Crystals of space group Pmmm compared by volume per atom and shear modulus

We calculated the volume per atom and shear modulus for 15 crystals of space group Pmmm with PBEsol in VASP, and the results are listed below. One caution: these calculations can't show whether every crystal here can be made. Some are only known on paper.

| crystal | volume per atom (Å³) | shear modulus (GPa) |
|---|---|---|
| TiSiO4 | 9.2 | 139 |
| HfSi2GeO8 | 9.5 | 137 |
| SiGe2SnO8 | 9.9 | 127 |
| CoNiMo2 | 12.6 | 124 |
| SiGeSn2O8 | 10.5 | 105 |
| BaSrTiSnO6 | 13.0 | 101 |
| Fe2NiPt | 12.2 | 100 |
| Fe2PdPt | 13.3 | 99 |
| Nb3Al5 | 16.0 | 74 |
| CoNiCu2 | 10.9 | 71 |
| AlCuRh | 15.7 | 53 |
| Ge4TeSe2S | 22.0 | 47 |
| Pb4TeSe2S | 29.0 | 29 |
| Pb4Te3Se | 32.2 | 28 |
| Sn4TeSe2S | 26.7 | 25 |

As a general tendency, the volume per atom is smaller where the shear modulus is higher. BaSrTiSnO6 and CoNiCu2 go against this. With 101 GPa, BaSrTiSnO6 has the higher shear modulus (for CoNiCu2 it is 71 GPa), but the volume per atom of BaSrTiSnO6, 13.0 Å³, is larger than that of CoNiCu2, 10.9 Å³. For Ge4TeSe2S 47 GPa, Sn4TeSe2S 25 GPa, Pb4TeSe2S 29 GPa, where one element moves down its group and the rest stays the same, the shear modulus does not follow a single direction. Averaged over the 4 crystals that contain selenium, the shear modulus is 32 GPa. Over all the others, it is 103 GPa.